Computed mean nearest-neighbour distance, Debye temperature and longitudinal speed of sound of crystals that contain cobalt

Using UPET at the PET-OMat-S level, we obtain the mean nearest-neighbour distance, Debye temperature and longitudinal speed of sound of 7 crystals that contain cobalt, listed in the table.

```json
[
  {"crystal": "TaCo6Mo (P4/mmm)", "mean nearest-neighbour distance (Å)": 2.52, "elastic Debye temperature (K)": 479, "longitudinal speed of sound (km/s)": 5.86},
  {"crystal": "CdCoC2O6 (R-3)", "mean nearest-neighbour distance (Å)": 1.49, "elastic Debye temperature (K)": 461, "longitudinal speed of sound (km/s)": 5.94},
  {"crystal": "Co9RhIr2 (P-62m)", "mean nearest-neighbour distance (Å)": 2.49, "elastic Debye temperature (K)": 439, "longitudinal speed of sound (km/s)": 5.40},
  {"crystal": "CoCu2 (C2/m)", "mean nearest-neighbour distance (Å)": 2.48, "elastic Debye temperature (K)": 389, "longitudinal speed of sound (km/s)": 5.17},
  {"crystal": "FeCoPt2 (Pmmm)", "mean nearest-neighbour distance (Å)": 2.64, "elastic Debye temperature (K)": 389, "longitudinal speed of sound (km/s)": 3.87},
  {"crystal": "Al3Co4SiGe4 (I-42m)", "mean nearest-neighbour distance (Å)": 2.41, "elastic Debye temperature (K)": 366, "longitudinal speed of sound (km/s)": 5.52},
  {"crystal": "La2Zn2CoNi7 (P-6m2)", "mean nearest-neighbour distance (Å)": 2.53, "elastic Debye temperature (K)": 345, "longitudinal speed of sound (km/s)": 4.85}
]
```

Sorting by longitudinal speed of sound, we find that the mean nearest-neighbour distance mostly falls as the longitudinal speed of sound rises. A case that does not fit is the comparison of TaCo6Mo (longitudinal speed of sound 5.86 km/s, mean nearest-neighbour distance 2.52 Å) with CoCu2 (longitudinal speed of sound 5.17 km/s, mean nearest-neighbour distance 2.48 Å), where the higher longitudinal speed of sound is accompanied by a larger mean nearest-neighbour distance.